The table lists volume per atom, shear modulus and Debye temperature for 19 crystals of space group Amm2, all calculated with SevenNet-0 in SevenNet.

| crystal | volume per atom (Å³) | shear modulus (GPa) | elastic Debye temperature (K) |
|---|---|---|---|
| Zr3TiSe8 | 30.48 | 8.7 | 151.02 |
| Si3Ge4Pb | 24.59 | 9.2 | 159.03 |
| Ca2NbBiO6 | 22.12 | 9.3 | 193.31 |
| SiGe6Pb | 25.79 | 11.1 | 163.13 |
| KTiSn2O6 | 19.82 | 14.1 | 248.45 |
| Mg3CdH6F2 | 11.38 | 24.1 | 430.73 |
| La2BC3 | 17.50 | 27.9 | 300.76 |
| Al4As3P | 22.79 | 36.7 | 390.34 |
| Zr2VRu3Si3 | 15.34 | 46.1 | 336.20 |
| Ba2TiPbO6 | 15.30 | 56.1 | 381.84 |
| W2Si3Ge | 14.13 | 57.3 | 327.68 |
| MgGeSnO5 | 12.32 | 60.6 | 503.40 |
| CaHf2PbO6 | 13.92 | 63.0 | 378.86 |
| MgZnGe4O10 | 11.08 | 64.0 | 532.42 |
| K2TiTeO6 | 12.92 | 79.0 | 588.20 |
| Ta2Nb3C2N3 | 11.34 | 125.5 | 516.05 |
| Nb3Mo2CN4 | 10.87 | 128.0 | 592.99 |
| HfTaNbN3 | 11.35 | 138.2 | 500.70 |
| TiTaNbN3 | 10.72 | 146.0 | 594.48 |

Of all entries, Zr3TiSe8 shows the largest volume per atom (30.48 Å³) and TiTaNbN3 the smallest (10.72 Å³). On the whole, crystals with a larger volume per atom have a lower Debye temperature, though not without exception. The trend fails for Al4As3P and W2Si3Ge. Although the volume per atom of Al4As3P is larger (22.79 Å³, against 14.13 Å³), its Debye temperature is higher, at 390.34 K against 327.68 K. Whether every crystal here can be made is not something these calculations show. Some are purely on paper.